Using VASP with PBE, we calculated the band gaps of 6 crystals of 5 elements, and the results are collected in the table. Unlike the other columns, the mean atomic mass comes directly from the formula, not from calculation.

```
crystal         structure  band gap (eV)  mean atomic mass (u)
BaNaZrBiO6       P4_2/mmc           1.11                  55.7
FeCoNi2PdPt3         Pmm2           0.00                 115.5
Cd4Hg4Te3Se4S        Imm2           0.00                 123.9
KLaZrSnO6          I4/mmm           3.70                  48.4
Ni3Pd2Pt2IrSi4         Pm           0.00                  90.3
RbZn2BO3F2            R32           3.39                  34.8
```

As a rule, though not always, the entries with a larger band gap show a lower mean atomic mass. KLaZrSnO6 and RbZn2BO3F2 run against this tendency: KLaZrSnO6 has the larger band gap of the two (3.70 eV against 3.39 eV), yet its mean atomic mass is higher (48.4 u against 34.8 u). Mean band gap: 2.73 eV for the 3 crystals that contain oxygen, 0.00 eV for the others.